## Table of minimum optical phonon frequency, mean nearest-neighbour distance and elastic constant C12 for crystals of space group P-62m

Here we compare 17 crystals of space group P-62m. We calculate their minimum optical phonon frequency, mean nearest-neighbour distance and elastic constant C12 with MACE-MPA-0, using MACE.

```
crystal   min. optical phonon at Γ (cm⁻¹)  mean nearest-neighbour distance (Å)  C12 (GPa)
InAg5                                  57                                2.972       62.5
Li6FePb2                              -31                                2.837       12.2
ThZnIr                                 66                                2.803       80.2
ZrTiGe                                120                                2.690       96.7
Hf3Sb2S3                               77                                2.626       62.4
ScPdSi                                 98                                2.626       68.1
TiNbGe                                125                                2.609      121.0
TiGaP                                  70                                2.559      136.0
PdWGe                                  58                                2.526      201.7
TiPdSi                                104                                2.524       87.9
TaPdSi                                 85                                2.498      138.7
VGaP                                   88                                2.493      114.1
HfFeB                                 108                                2.323      116.3
Ga2Ni6B                                88                                2.255      128.7
Ta2MoN3                                42                                2.040      391.9
Ni6BC2                               -182                                2.007     1139.5
Ta2VN3                                 70                                1.985      418.4
```

The elastic constant C12 is highest for Ni6BC2 and lowest for Li6FePb2: 1139.5 GPa against 12.2 GPa. The mean nearest-neighbour distance and the elastic constant C12 mostly move in opposite directions in this table. Compare TiGaP and VGaP. The mean nearest-neighbour distance of TiGaP is larger, 2.559 Å against 2.493 Å, but its elastic constant C12 is higher: 136.0 GPa against 114.1 GPa. We find a further counterexample in PdWGe and HfFeB. The mean nearest-neighbour distance of PdWGe is larger (2.526 Å compared with 2.323 Å), but the elastic constant C12 of PdWGe is higher than that of HfFeB, at 201.7 GPa against 116.3 GPa. Read the negative entries in the table as imaginary frequencies. Wherever one appears, the structure is unstable as given.